Density of states near the Fermi level and substitution energy of point defects in crystals that contain tungsten from calculation

For 12 point defects in crystals that contain tungsten, the following table gives the density of states near the Fermi level and substitution energy. These values come from calculations with PBE, carried out in VASP 6.6.1.

| crystal | crystal structure | defect | DOS within 0.4 eV of the Fermi level (states/eV per atom) | substitution energy (eV) |
|---|---|---|---|---|
| W3Si4Ge2 | C2/m | Al-doped, cell of 27 atoms | 0.210 | 0.0 |
| Ti3WO8 | Cmmm | V-doped, cell of 24 atoms | 0.455 | 1.6 |
| TiW7 | P2/m | Zr-doped, cell of 32 atoms | 0.503 | 0.8 |
| W2MoSi4Ge2 | Cm | Sb-doped, cell of 27 atoms | 0.200 | 1.6 |
| Ti3WSi8 | Amm2 | Al-doped, cell of 48 atoms | 0.405 | -0.2 |
| IrWO4 | Cmmm | Cr-doped, cell of 24 atoms | 0.374 | -0.4 |
| W2MoSi6 | Immm | As-doped, cell of 27 atoms | 0.171 | 1.2 |
| HfWN2 | P-6m2 | O-doped, cell of 36 atoms | 0.399 | -0.4 |
| W2Mo5 | C2/m | Cr-doped, cell of 28 atoms | 0.613 | 0.4 |
| Nb3W | Fm-3m | Mo-doped, cell of 32 atoms | 1.038 | -0.1 |
| W2C | P-31m | F-doped, cell of 27 atoms | 0.595 | 3.1 |
| TaW2Mo2N5 | P3m1 | C-doped, cell of 40 atoms | 0.463 | -0.4 |

The density of states near the Fermi level ranges from 0.171 states/eV per atom for As-doped W2MoSi6 up to 1.038 states/eV per atom for Mo-doped Nb3W, so these two crystals mark the lowest and the highest density of states near the Fermi level in the table. In this table, the substitution energy and the density of states near the Fermi level show no clear relation to each other.

The defects considered here are neutral, and their energies refer to atoms exchanged with the pure elements.